Crystals of three elements: degree of spin polarisation near the Fermi level, maximum atomic spin moment and density of states near the Fermi level

These are my BLYP results from VASP 6.6.1 for 11 crystals of three elements, listing the degree of spin polarisation near the Fermi level, maximum atomic spin moment and density of states near the Fermi level of each. The crystal structures come from a prior PBE relaxation.

```
crystal,structure,degree of spin polarisation (%),max. spin moment of an atom (μB),DOS within 0.2 eV of the Fermi level (states/eV per atom)
CsMn2Bi2,I4/mmm,16,3.85,0.96
CrHI,P6_3/mmc,100,3.70,0.27
CsMn2P2,I4/mmm,69,1.84,0.69
Co3NiPt4,Im-3m,83,1.98,1.75
CsMn2B2,I4/mmm,15,1.99,0.47
NbVO4,I-4m2,88,1.71,0.48
CoCuHg2,P4/mmm,61,1.24,1.00
MgVHg6,P-6m2,39,2.70,0.68
Fe4Co3Ni,Im-3m,74,2.68,1.12
TiHI,P6_3/mmc,98,1.58,1.07
VHI,P6_3/mmc,100,2.57,1.24
```

The mean degree of spin polarisation near the Fermi level is 33 % among the 3 crystals that contain caesium, against 80 % among those that don't. The degree of spin polarisation near the Fermi level tells you little about the density of states near the Fermi level in this table. I don't see a consistent pattern.